For 6 films that contain tellurium, the surface energy, ionisation energy and band gap given below were calculated with PBE using CP2K 2026.2.

```
crystal          crystal structure    film  surface energy (J/m²)  ionisation energy (eV)  band gap (eV)
ZnCdHgTe3(010)                Imm2  11.4 Å                   0.18                     5.0           1.07
Pb6Te2SeS3(100)               C2/m  13.2 Å                   0.29                     4.4           0.86
PdTeSe(11-20)                 P3m1   3.9 Å                   0.44                     4.5           0.40
KInTe2(101)                 I4/mcm   8.5 Å                   0.30                     4.8           1.34
TlSbTe2(11-20)                R-3m   9.0 Å                   0.19                     4.6           0.88
LiInTe2(110)                 I-42d   4.6 Å                   0.19                     5.5           1.68
```

Of the crystals listed, LiInTe2(110) has the largest band gap (1.68 eV) and PdTeSe(11-20) the smallest band gap (0.40 eV). Ionisation energy and band gap tend to rise together, a higher ionisation energy mostly going with a larger band gap. Although the ionisation energy of ZnCdHgTe3(010) is higher than that of KInTe2(101) (5.0 eV against 4.8 eV), its band gap is smaller (1.07 eV against 1.34 eV).